Each row of the table is one of 11 films with (11-20) faces. The work function, mean nearest-neighbour distance and density of states near the Fermi level are given for each. The calculations used PBEsol and were run in VASP.

```
crystal          crystal structure   film  work function (eV)  mean nearest-neighbour distance (Å)  DOS within 0.2 eV of the Fermi level (states/eV per atom)
CuPt(11-20)                   R-3m  9.5 Å                4.93                               2.5752                                                        0.6
TaWN2(11-20)                 P-6m2  5.8 Å                4.53                               2.0820                                                        0.5
TaNbP2(11-20)                P-6m2  4.9 Å                4.45                               2.4845                                                        1.0
Al6Ag(11-20)                   R-3  3.8 Å                4.33                               2.7284                                                        0.4
TaWC(11-20)                   P3m1  6.1 Å                4.07                               2.0855                                                        0.7
Ce2NiSi3(11-20)              P-6m2  4.0 Å                4.01                               2.4507                                                        2.0
ZrMoN2(11-20)                P-6m2  7.3 Å                3.84                               2.1004                                                        0.6
Ta2AlC(11-20)                 R-3m  4.6 Å                3.83                               2.2617                                                        0.6
VC(11-20)                  WC type  9.8 Å                3.82                               2.0120                                                        0.7
LuZrHf2(11-20)               P-6m2  9.7 Å                3.14                               3.0346                                                        1.1
Na3N(11-20)                 P6/mmm  8.9 Å                2.28                               2.3655                                                        0.3
```

In this table, knowing the work function of a crystal tells you little about its mean nearest-neighbour distance. The two are not clearly linked. Start with the extremes. CuPt(11-20) has the largest work function in the table, at 4.93 eV. Na3N(11-20) has the smallest, at 2.28 eV.